# Calculated volume per atom, basal-plane product of resistivity and mean free path and density for crystals of two elements

Each row is one of 10 crystals of two elements. The columns give volume per atom, basal-plane product of resistivity and mean free path and density. Every value was calculated with optB88-vdW, using SIESTA 5.4.2.

```
crystal  structure  volume per atom (Å³)  basal-plane product of resistivity and mean free path (×10⁻¹⁶ Ω m²)  density (g/cm³)
PtRu        P4/mmm                  14.8                                                                  4.1             16.6
Ag2Pt    CdI2 type                  16.9                                                                  8.0             13.5
Cu2Pt    CdI2 type                  13.4                                                                  7.3             13.3
AgPd       WC type                  16.5                                                                  8.3             10.8
TaAl        P4/mmm                  16.9                                                                 15.6             10.2
CuAg       WC type                  15.1                                                                  7.7              9.4
TaS2          R-3m                  20.0                                                                  9.7              6.8
ZrH2        I4/mmm                   9.2                                                                 20.4              5.6
NbS2          R-3m                  20.1                                                                  9.2              4.3
CaSi2         R-3m                  22.7                                                                 60.1              2.4
```

For basal-plane product of resistivity and mean free path, CaSi2 leads with 60.1 ×10⁻¹⁶ Ω m². PtRu comes last with 4.1 ×10⁻¹⁶ Ω m². The basal-plane product of resistivity and mean free path and the density tend to move in opposite directions. Crystals with a larger basal-plane product of resistivity and mean free path mostly have a lower density.

AgPd and CuAg form an exception. AgPd has a larger basal-plane product of resistivity and mean free path (8.3 ×10⁻¹⁶ Ω m² against 7.7 ×10⁻¹⁶ Ω m²). Its density is higher all the same (10.8 g/cm³ against 9.4 g/cm³). Another departure involves TaAl and NbS2. With 15.6 ×10⁻¹⁶ Ω m², TaAl exceeds the 9.2 ×10⁻¹⁶ Ω m² of NbS2 in basal-plane product of resistivity and mean free path. The density of TaAl still does not follow. At 10.2 g/cm³, it is higher than the 4.3 g/cm³ of NbS2.